**Maximum gap near the Fermi level and change in volume per atom for a set of point defects in crystals that contain oxygen**

The maximum gap near the Fermi level and change in volume per atom of 17 point defects in crystals that contain oxygen were computed with PBE in the unnamed code. The table collects the results.

| crystal | crystal structure | defect | max. gap near the Fermi level (eV) | change in volume (%) |
|---|---|---|---|---|
| MgZn2CdO4 | Amm2 | 25% Ag | 0.4 | -0.3 |
| NaLiCr2O4 | P-1 | Pb-doped, cell of 32 atoms | 0.5 | 7.1 |
| ZrTiPb2O6 | I4mm | In-doped, cell of 30 atoms | 0.6 | 1.4 |
| Li2PNO6 | R32 | 7.14% Pt | 0.7 | 1.7 |
| MnO | R-3m | N-doped, +4.5% biaxial strain in the (0001) plane, cell of 32 atoms | 0.8 | -0.7 |
| TaNb2BiO10 | Amm2 | Sn-doped, cell of 28 atoms | 1.2 | 2.7 |
| YInO3 | R32 | N-doped, cell of 30 atoms | 1.3 | 0.9 |
| VS2O8 | R3 | F-doped, cell of 33 atoms | 1.4 | 2.0 |
| Si3GeO8 | C2/m | 12.5% F | 1.8 | 8.1 |
| Mg4CdO5 | I4/m | B-doped, cell of 40 atoms | 1.8 | 0.0 |
| LaCuO2 | R-3m | 25% Zn | 1.9 | 1.2 |
| Sc2O3 | R-3c | 6.25% Pb | 2.2 | 2.1 |
| TiO2 | Pbca | Sb-doped, cell of 48 atoms | 2.4 | 1.2 |
| Ta2O5 | Cmmm | Cl-doped, +1.5% biaxial strain in the (001) plane, cell of 28 atoms | 2.4 | -0.4 |
| MgZnW2O8 | P2 | Cl-doped, cell of 24 atoms | 2.5 | 6.0 |
| HfO2 | Pbca | 6.25% Zr | 3.9 | 0.1 |
| Sc2AlGaO6 | R3 | Zr-doped, cell of 40 atoms | 4.3 | 1.9 |

At 4.3 eV, the maximum gap near the Fermi level of Zr-doped Sc2AlGaO6 is the largest in the set. The maximum gap near the Fermi level of MgZn2CdO4 with 25% Ag is the smallest, at 0.4 eV. The maximum gap near the Fermi level and the change in volume per atom show no clear relation in this table.